## Computed density and volume per atom for selected crystals of three elements

The values in the table were not taken from experiment but calculated with LDA in Quantum ESPRESSO: they gave the density and volume per atom of 14 crystals of three elements. We obtained the mean atomic mass from the formula of each crystal, not from the calculations.

| crystal | structure | density (g/cm³) | mean atomic mass (u) | volume per atom (Å³) |
|---|---|---|---|---|
| AlRu2W | Heusler | 12.5 | 103.2 | 13.73 |
| TiWN2 | Pmm2 | 11.3 | 64.9 | 9.50 |
| HfTiB4 | Pmmm | 8.4 | 44.9 | 8.92 |
| Nb4CN3 | P3m1 | 8.3 | 53.2 | 10.65 |
| TlSbTe2 | R-3m | 7.7 | 145.3 | 31.18 |
| Cd3TeSe2 | P-3m1 | 7.5 | 103.8 | 22.91 |
| InBiO4 | Cmcm | 7.3 | 64.6 | 14.67 |
| NiSiGe | half-Heusler | 6.4 | 53.1 | 13.80 |
| ZrSnO4 | Cmmm | 6.2 | 45.7 | 12.20 |
| Y2SbP | P4/mmm | 5.5 | 82.6 | 24.75 |
| CsPbBr3 | cubic perovskite | 5.0 | 116.0 | 38.53 |
| SiSe2O6 | P2_1/c | 4.2 | 31.3 | 12.32 |
| GaAl3As4 | Pm | 4.2 | 56.3 | 22.32 |
| Sc3GaN4 | P-43m | 4.1 | 32.6 | 13.14 |

Crystals with a larger volume per atom mostly had a higher mean atomic mass as well, though the tendency was not strict. One exception was NiSiGe. Its volume per atom of 13.80 Å³ was larger than the 9.50 Å³ of TiWN2, but its mean atomic mass of 53.1 u was lower than the 64.9 u of TiWN2.

Likewise, GaAl3As4 did not follow the pattern. Its volume per atom was 22.32 Å³, larger than the 13.73 Å³ of AlRu2W, while its mean atomic mass was 56.3 u and thus lower than the 103.2 u found for AlRu2W. Taking only the 3 crystals that contain nitrogen, we obtained a mean volume per atom of 11.10 Å³, compared with 19.58 Å³ for all others.